**Calculated minimum direct gap, ionisation energy and mean nearest-neighbour distance of single layers**

The table that follows reports the minimum direct gap, ionisation energy and mean nearest-neighbour distance of 11 single layers, each calculated with AM05 in SIESTA 5.4.2.

\begin{tabular}{lrrr}
\hline
crystal & minimum direct gap (eV) & ionisation energy (eV) & mean nearest-neighbour distance (Å) \\
\hline
NaSbBr4 & 2.175 & 6.63 & 2.844 \\
LiSbBr4 & 2.221 & 6.52 & 2.791 \\
MoTe2 & 1.129 & 4.79 & 2.730 \\
ZnCd3Cl8 & 4.303 & 7.69 & 2.565 \\
WSe2 & 1.715 & 5.16 & 2.549 \\
MgCl2 & 6.312 & 8.24 & 2.528 \\
NiRuCl6 & 0.419 & 6.05 & 2.295 \\
ZnCd3F8 & 4.043 & 8.63 & 2.166 \\
AlClO & 6.303 & 7.52 & 2.023 \\
Hg2WO4 & 2.600 & 6.27 & 1.940 \\
Hg2MoO4 & 2.392 & 6.51 & 1.916 \\
\hline
\end{tabular}

As a rule, though not without exceptions, a larger minimum direct gap goes along with a higher ionisation energy in this set. Compare Hg2WO4 with NaSbBr4. The minimum direct gap is larger for Hg2WO4 (2.600 eV against 2.175 eV), but the ionisation energy of Hg2WO4 is lower (6.27 eV against 6.63 eV). The same kind of exception also appears for AlClO and ZnCd3F8, where the larger minimum direct gap belongs to AlClO (6.303 eV against 4.043 eV) and yet the ionisation energy of AlClO is lower, at 7.52 eV compared with 8.63 eV for ZnCd3F8. The mean minimum direct gap is 4.334 eV among the 4 crystals that contain chlorine and 2.325 eV among the rest.